We calculated defect formation energy and maximum shift of a host atom for 21 point defects in crystals that contain zinc. The method was PET-OMat-S+D3(BJ). The program was UPET 0.3.1. The results are listed below.

```
crystal	crystal structure	defect	defect formation energy (eV)	max. shift of a host atom (Å)
Mg2Zn3CdO6	R3	Mg interstitial, cell of 25 atoms	0.7	2.164
Zn3Hg3TeSe5	P3m1	Hg interstitial, cell of 37 atoms	0.6	1.724
ZnIn2S4	P6_3mc	S vacancy (next to 3 In and 1 Zn), cell of 41 atoms	2.0	1.405
ZnSiN2	P3m1	Si interstitial, cell of 37 atoms	3.7	1.327
MgZn6Te2Se5	R3m	Se vacancy (site 4 of 5), cell of 41 atoms	3.5	0.928
Zn6Te5Se	P3m1	Te vacancy (site 1 of 5), cell of 35 atoms	3.1	0.851
MgZnCd3Te5	R3m	Te vacancy (next to 3 Cd and 1 Mg), cell of 29 atoms	2.6	0.843
Zn3Cd3Te5Se	P3m1	Cd-on-Te antisite (site 5 of 5), cell of 36 atoms	2.4	0.830
Zn2Cd2SeS3	P3m1	Se vacancy, cell of 31 atoms	3.7	0.692
ZnCd4TeSe4	R3m	Se vacancy (site 3 of 4), cell of 29 atoms	2.6	0.691
CaZnF4	I4_1/a	Cu interstitial, cell of 25 atoms	4.3	0.690
MgZn2S3	R3m	S vacancy (next to 4 Zn), cell of 23 atoms	3.9	0.639
Zn5CdS6	P3m1	S vacancy (site 2 of 6), cell of 47 atoms	3.9	0.634
MgZn4Cd3O8	Cm	Zn vacancy (site 3 of 3), cell of 31 atoms	5.7	0.438
ZnGeP2	I-42d	P vacancy, cell of 31 atoms	2.0	0.350
Zn3Se2S	P3m1	Cu interstitial, cell of 25 atoms	2.2	0.191
Zn2GeSnO6	R3	Ge-on-Zn antisite (site 2 of 2), cell of 40 atoms	1.9	0.138
ZnSnN2	R3m	N vacancy (next to 3 Sn and 1 Zn), cell of 27 atoms	1.3	0.119
MgZnSe2	P3m1	Zn interstitial, cell of 37 atoms	2.0	0.111
Zn4HgSe2S3	R3m	Se-on-S antisite (site 3 of 3), cell of 30 atoms	0.4	0.095
Zn5SeS4	I-4	Se-on-S antisite, cell of 30 atoms	0.5	0.091
```

Knowing the maximum shift of a host atom of a crystal here says little about its defect formation energy. All defects are neutral. Their energies refer to atoms exchanged with the pure elements.